### Data brief on crystals that contain cadmium: formation energy, volume per atom and transverse speed of sound

For 6 crystals that contain cadmium, I give the formation energy, volume per atom and transverse speed of sound below. These are calculated values, obtained with r2SCAN+rVV10 as implemented in the unnamed code. Unlike the other columns, the mean atomic mass follows from the formula alone.

```
crystal             mean atomic mass (u)  formation energy (eV/atom)  volume per atom (Å³)  transverse speed of sound (km/s)
Be3CdO4 (I-42m)                    25.43                       -2.35                   8.7                             4.138
La2MnCdO6 (R-3)                    54.12                       -2.85                  12.8                             2.475
CdSn2Se2S (P3m1)                   89.97                       -0.52                  24.6                             2.031
MgZnCd2O4 (Amm2)                   47.31                       -1.69                  14.4                             1.937
MgZnCd2S2O2 (Amm2)                 51.33                       -1.38                  18.7                             1.855
Cd2TeSe (P3m1)                    107.85                       -0.60                  31.4                             1.532
```

Be3CdO4 has the highest transverse speed of sound here (4.138 km/s), while Cd2TeSe has the lowest (1.532 km/s). As a rule, the volume per atom is smaller where the transverse speed of sound is higher, with some exceptions. I note an exception in CdSn2Se2S and MgZnCd2O4. The transverse speed of sound is 2.031 km/s for CdSn2Se2S and 1.937 km/s for MgZnCd2O4, and the volume per atom is 24.6 Å³ and 14.4 Å³, so the volume per atom of CdSn2Se2S is larger. These calculations do not show whether every one of these crystals can be made, and some exist only on paper.